### Density, density of states near the Fermi level, volume per atom and formation energy of crystals that contain silver

Each of the 10 crystals that contain silver in the table was calculated with PBE in VASP, and the table gives the resulting density, density of states near the Fermi level, volume per atom and formation energy. It is worth remembering that PBE usually overestimates volumes slightly, and the densities therefore come out slightly low.

| crystal | structure | density (g/cm³) | DOS within 0.2 eV of the Fermi level (states/eV per atom) | volume per atom (Å³) | formation energy (eV/atom) |
|---|---|---|---|---|---|
| AgAuPb6 | R-3m | 11.117 | 0.5 | 28.9 | 0.07 |
| Na2AgSn | P6_3/mmc | 4.237 | 0.6 | 26.7 | -0.15 |
| AgSb3 | Cu3Au type | 7.670 | 0.6 | 25.6 | 0.29 |
| Ag2Cl3 | R-3c | 4.533 | 1.1 | 23.6 | -0.41 |
| Zr4CoAg | I422 | 7.433 | 1.3 | 19.8 | -0.07 |
| InCd2Ag4Pd | R-3m | 9.637 | 0.3 | 18.9 | -0.07 |
| Ga2Ag | P4/mmm | 7.248 | 0.3 | 18.9 | 0.00 |
| Li2AgSn | Heusler | 5.739 | 0.3 | 17.4 | -0.32 |
| Li3Ag3AsP | P3m1 | 5.469 | 0.0 | 17.1 | -0.33 |
| Cu2AgGe | Pm | 8.665 | 0.3 | 14.7 | 0.08 |

As a rule, though not without exceptions, the density is higher for crystals whose formation energy is higher. A departure from this pattern is seen for Na2AgSn and Li3Ag3AsP. Their formation energies are -0.15 eV/atom and -0.33 eV/atom, so Na2AgSn has the higher formation energy, but the densities are 4.237 g/cm³ and 5.469 g/cm³, so the density of Na2AgSn is lower.